Let's look at 15 crystals that contain oxygen. We use VASP 6.6.1 with PBE to calculate their density, band gap, effective hole mass and volume per atom, and the table sums them up.

| crystal | structure | density (g/cm³) | band gap (eV) | hole mass (mₑ) | volume per atom (Å³) |
|---|---|---|---|---|---|
| GeSnO4 | Pmmm | 6.3 | 0.41 | 1.6 | 11.263 |
| MgZnO2 | P-6m2 | 4.4 | 1.19 | 1.0 | 11.597 |
| CaSc2TiO6 | R3 | 3.7 | 3.40 | 2.0 | 12.155 |
| InGaZnO4 | R3m | 6.1 | 1.10 | 1.0 | 12.180 |
| Sc2O3 | R3m | 3.6 | 2.95 | 1.0 | 12.556 |
| ZrSi2SnSO7 | Cm | 4.3 | 1.67 | 1.4 | 13.100 |
| Nb2O5 | Cm | 4.8 | 2.53 | 2.0 | 13.129 |
| LaYNb2O8 | P2 | 5.7 | 3.38 | 2.0 | 13.234 |
| Ca2WMoO8 | I-4 | 5.0 | 3.58 | 2.2 | 13.530 |
| Li3VTe4O12 | P1 | 4.5 | 1.94 | 2.2 | 14.354 |
| PbZrO3 | I4/mcm | 8.0 | 2.18 | 0.8 | 14.442 |
| HgWTeO6 | P-42_1m | 7.4 | 2.29 | 1.7 | 15.233 |
| Ba2LaTaO6 | R-3 | 6.9 | 3.65 | 2.6 | 16.576 |
| NaZr2BiO6 | C2/m | 4.9 | 3.29 | 1.8 | 17.238 |
| ZnCdSn2O4 | P4mm | 5.6 | 0.76 | 0.5 | 17.733 |

The effective hole mass runs from 0.5 mₑ for ZnCdSn2O4 up to 2.6 mₑ for Ba2LaTaO6. The table shows a clear tendency. Crystals whose band gap is larger mostly have an effective hole mass that is larger too. Not every pair follows it. PbZrO3 has a band gap of 2.18 eV and GeSnO4 one of 0.41 eV, but the effective hole mass of PbZrO3 is 0.8 mₑ, which is smaller than the 1.6 mₑ of GeSnO4. The same thing happens with NaZr2BiO6 and Li3VTe4O12. Going from Li3VTe4O12 to NaZr2BiO6, the band gap rises from 1.94 eV to 3.29 eV, and still the effective hole mass of NaZr2BiO6, at 1.8 mₑ, is smaller than the 2.2 mₑ of Li3VTe4O12. Group the 3 crystals that contain zinc together, and their mean effective hole mass comes to 0.8 mₑ. The rest come to 1.8 mₑ.